For 20 crystals of two elements, the bulk moduli were calculated with r2SCAN+D4, using the unnamed code. The results are given in the following table. The column for mean atomic mass is obtained from the formula of each crystal and not from the calculations.

\begin{tabular}{lrr}
\hline
crystal & mean atomic mass (u) & bulk modulus (GPa) \\
\hline
Be3N2 (Ia-3) & 11 & 229 \\
Li2S (antifluorite) & 15 & 43 \\
YB6 (CaB6 type) & 22 & 181 \\
ZrB2 (AlB2 type) & 38 & 246 \\
Al12W (Im-3) & 39 & 99 \\
CoAl (CsCl type) & 43 & 203 \\
ZrSi2 (Cmcm) & 49 & 130 \\
ZrN (rock salt) & 53 & 265 \\
Na2Te (antifluorite) & 58 & 21 \\
TiAs (P6\_3/mmc) & 61 & 129 \\
RuAl (CsCl type) & 64 & 225 \\
CoGa (CsCl type) & 64 & 208 \\
HfO2 (fluorite) & 70 & 273 \\
IrO2 (rutile) & 75 & 296 \\
LaN (rock salt) & 76 & 133 \\
AuAl2 (fluorite) & 84 & 121 \\
TbN (rock salt) & 86 & 156 \\
CoSb (NiAs type) & 90 & 149 \\
ZnTe (zinc blende) & 96 & 52 \\
MoPt2 (Immm) & 162 & 301 \\
\hline
\end{tabular}

A plot of the mean atomic mass against the bulk modulus for these crystals would show no clear trend. IrO2 and MoPt2 have nearly the same bulk modulus (296 GPa and 301 GPa) but clearly different values of mean atomic mass (75 u and 162 u).